**Films with (010) faces and their ionisation energy, minimum direct gap and surface energy**

Here we have 17 films with (010) faces, and for each of them the ionisation energy, minimum direct gap and surface energy as calculated with r2SCAN. The calculations were run in VASP.

```
crystal,crystal structure,film,ionisation energy (eV),minimum direct gap (eV),surface energy (J/m²)
ScInN2(010),Pmmn,6.9 Å,4.218,2.14,1.113
Al3SbPN(010),Cm,5.4 Å,5.180,0.78,0.747
CaH2(010),Pnma,8.8 Å,4.687,3.91,0.731
Al2Ga2AsP3(010),Cm,5.9 Å,5.701,0.73,0.985
YCN(010),C2/m,3.7 Å,4.309,0.38,0.941
AlGaIn2P4(010),Cm,10.1 Å,5.598,1.73,0.815
In3SbAsP(010),Imm2,6.6 Å,4.882,0.89,0.570
CaAl2O4(010),P2_1/m,5.7 Å,5.572,4.38,1.145
Ta2O5(010),Cmmm,6.5 Å,5.879,3.44,0.821
MgZnO2(010),C2/m,7.5 Å,4.911,1.37,2.100
KClO3(010),P2_1/m,14.0 Å,6.989,5.72,0.236
Al4GaAs5(010),Cm,6.0 Å,5.581,0.90,0.885
ZrHfO4(010),Pmmn,5.4 Å,4.942,3.01,1.951
AlGaAsP(010),Cm,11.8 Å,5.576,1.89,0.877
AlGa4InN6(010),Cm,4.9 Å,5.892,1.58,1.956
Nb2O5(010),Pmmn,19.5 Å,6.071,2.22,0.786
ZnCdTe2(010),Cm,11.1 Å,5.467,1.91,0.280
```

The minimum direct gap spans from 0.38 eV for YCN(010) up to 5.72 eV for KClO3(010). In this set, the ionisation energy does not follow the minimum direct gap in any recognisable way. Grouping by whether they contain oxygen, we find a mean minimum direct gap of 3.36 eV for the 6 that do and 1.53 eV for those that do not.